Listed here are 6 silver-doped crystals together with their distance to the site's neighbours, gap between filled and empty levels and change in volume per atom. The calculations used PBEsol as implemented in Quantum ESPRESSO.

```json
[
  {"crystal": "TiMnO3", "crystal structure": "R3c", "defect": "Ag-doped, cell of 40 atoms", "mean distance to neighbours (Å)": 2.3806, "gap between filled and empty levels (eV)": 0.00, "change in volume (%)": 0.78},
  {"crystal": "MgCd3O4", "crystal structure": "Amm2", "defect": "Ag-doped, cell of 32 atoms", "mean distance to neighbours (Å)": 2.2176, "gap between filled and empty levels (eV)": 0.07, "change in volume (%)": 0.52},
  {"crystal": "Cd4Te2SeS", "crystal structure": "R3m", "defect": "Ag-doped, cell of 32 atoms", "mean distance to neighbours (Å)": 2.6301, "gap between filled and empty levels (eV)": 0.00, "change in volume (%)": -0.86},
  {"crystal": "SrCdF4", "crystal structure": "R-3m", "defect": "Ag-doped, cell of 24 atoms", "mean distance to neighbours (Å)": 2.4056, "gap between filled and empty levels (eV)": 0.63, "change in volume (%)": -0.91},
  {"crystal": "ZnSnP2", "crystal structure": "I-42d", "defect": "Ag-doped, cell of 32 atoms", "mean distance to neighbours (Å)": 2.4257, "gap between filled and empty levels (eV)": 0.00, "change in volume (%)": -1.37},
  {"crystal": "RbNaH2O2", "crystal structure": "Pm", "defect": "Ag-doped, cell of 36 atoms", "mean distance to neighbours (Å)": 2.1605, "gap between filled and empty levels (eV)": 2.54, "change in volume (%)": -5.24}
]
```

As a rule, the entries with a larger distance to the site's neighbours are those with a smaller gap between filled and empty levels. Compare Ag-doped SrCdF4 with Ag-doped TiMnO3. Ag-doped SrCdF4 has the larger distance to the site's neighbours, 2.4056 Å against 2.3806 Å, and still its gap between filled and empty levels of 0.63 eV is larger than the 0.00 eV of Ag-doped TiMnO3.